# Point defects in crystals that contain yttrium and their density of states near the Fermi level, outward shift of the neighbours and maximum shift of a host atom

This table collects density of states near the Fermi level, outward shift of the neighbours and maximum shift of a host atom for 7 point defects in crystals that contain yttrium, each calculated with PBEsol in GPAW 26.7.0.

```
crystal,crystal structure,defect,DOS within 0.4 eV of the Fermi level (states/eV per atom),mean outward shift of neighbours (Å),max. shift of a host atom (Å)
YPt3,Cu3Au type,"Y vacancy, cell of 31 atoms",0.7,-0.087,0.09
LaYSi,I4/mmm,"Y vacancy, cell of 29 atoms",1.0,-0.151,0.60
YHfFe4,F-43m,"Hf vacancy, cell of 23 atoms",1.0,0.003,0.43
YNbBe2Si2,P-3m1,"Si-on-Nb antisite, +2% biaxial strain in the (0001) plane, cell of 24 atoms",0.3,-0.020,0.05
YCI,–,"I vacancy, sheet, cell of 23 atoms",0.3,0.118,0.13
YB6,Pm-3m,"Y vacancy, cell of 27 atoms",0.1,-0.009,0.01
YAl8Fe4,I4/mmm,"Fe-on-Al antisite (14-fold site), cell of 26 atoms",0.6,-0.031,0.06
```

Crystals with a larger maximum shift of a host atom mostly have a higher density of states near the Fermi level as well. Compare the I vacancy in YCI with the Fe-on-Al antisite in YAl8Fe4. The I vacancy in YCI has the larger maximum shift of a host atom, 0.13 Å against 0.06 Å, and still its density of states near the Fermi level of 0.3 states/eV per atom is lower than the 0.6 states/eV per atom of the Fe-on-Al antisite in YAl8Fe4.